Below are the calculated elastic constant C12, elastic constant C33, mean nearest-neighbour distance and elastic constant C11 of 10 crystals that contain platinum. The calculations used EAM as implemented in LAMMPS.

```
crystal   structure  C12 (GPa)  C33 (GPa)  mean nearest-neighbour distance (Å)  C11 (GPa)
Cu2AgPt      P4/mmm       22.1      195.9                                2.619      189.4
Ag2Au3Pt       P4mm      101.2      148.7                                2.816      213.3
Ni4PdPt2        R3m      134.0      281.0                                2.555      255.7
CoCu9Pt2     P4/mmm      135.0      187.6                                2.535      188.8
Ni4Pt          R-3m      137.8      295.6                                2.490      289.6
Co3Ni3Pt        R3m      139.6      298.9                                2.495      285.6
Co2Ni2Pt        R3m      140.3      297.9                                2.501      278.8
Co2NiPt         R3m      148.6      291.1                                2.513      280.7
Co3PdPt2       P3m1      171.3      319.6                                2.578      320.2
CoNiPt2       I-4m2      206.8      279.9                                2.623      270.4
```

In elastic constant C33, the table spans from Ag2Au3Pt, at 148.7 GPa, up to Co3PdPt2, at 319.6 GPa. Crystals with a higher elastic constant C11 tend to have a higher elastic constant C33 as well, though not in every case. The tendency does not hold for Ag2Au3Pt and Cu2AgPt. Although the elastic constant C11 of Ag2Au3Pt is higher (213.3 GPa compared with 189.4 GPa), its elastic constant C33 of 148.7 GPa is lower than the 195.9 GPa of Cu2AgPt.